For 12 crystals that contain thallium, the Young's modulus and maximum zone-centre phonon frequency without LO shift have been calculated with PET-MAD-S 1.6, using UPET. The results are collected in the table below. The mean atomic mass is given by the composition and is therefore independent of the calculations reported here. The present calculations do not address whether all of these crystals can be made. Certain of them exist only on paper.

| crystal | structure | mean atomic mass (u) | Young's modulus (GPa) | max. phonon at Γ, no LO shift (cm⁻¹) |
|---|---|---|---|---|
| Tl2IBr | P4/mmm | 154 | 31.25 | 89.7 |
| TiTl2CdTe4 | I-42m | 135 | 28.85 | 266.2 |
| TlGeI3 | Cmcm | 132 | 24.73 | 130.9 |
| Tl4C3 | R-3m | 122 | 90.67 | 459.6 |
| GaTlAsP | Pmm2 | 95 | 79.54 | 306.4 |
| InTlN2 | P3m1 | 87 | 116.29 | 562.9 |
| CsHfTlF6 | P3m1 | 70 | 25.63 | 567.5 |
| ZnTlF3 | cubic perovskite | 65 | 85.23 | 361.1 |
| TlAgGeF6 | F-43m | 55 | 29.23 | 606.6 |
| VTlF8 | Amm2 | 41 | 52.93 | 768.0 |
| KTlAs2F12 | P-1 | 39 | 26.37 | 725.6 |
| Mg10Al3Tl | Cm | 38 | 61.05 | 316.0 |

The highest Young's modulus in the table belongs to InTlN2 (116.29 GPa), the lowest to TlGeI3 (24.73 GPa). Within this set of crystals, the mean atomic mass gives no reliable indication of the Young's modulus.